## Elastic constant C33, Young's modulus, lattice parameter a and maximum zone-centre phonon frequency without LO shift of crystals of space group P6/mmm that contain tin

For 6 crystals of space group P6/mmm that contain tin, the elastic constant C33, Young's modulus, lattice parameter a and maximum zone-centre phonon frequency without LO shift below were computed with MACE-MPA-0 using MACE.

| crystal | C33 (GPa) | Young's modulus (GPa) | a (Å) | max. phonon at Γ, no LO shift (cm⁻¹) |
|---|---|---|---|---|
| MgCo6Sn6 | 266 | 123.1 | 5.3544 | 231.59 |
| CoRuSn2 | 259 | 150.1 | 5.4181 | 249.42 |
| FeCoSn2 | 243 | 163.3 | 5.2684 | 232.78 |
| MnCoSn2 | 236 | 161.7 | 5.3211 | 248.91 |
| CoNiSn2 | 234 | 157.0 | 5.2656 | 253.53 |
| In2Ni3Sn | 202 | 131.1 | 5.2233 | 224.08 |

The lattice parameter a mostly rises with the elastic constant C33: a higher elastic constant C33 tends to come with a larger lattice parameter a. The trend fails for MgCo6Sn6 against CoRuSn2. With the higher elastic constant C33 (266 GPa against 259 GPa), MgCo6Sn6 has the smaller lattice parameter a (5.3544 Å against 5.4181 Å). The lattice parameter a ranges from 5.2233 Å for In2Ni3Sn to 5.4181 Å for CoRuSn2.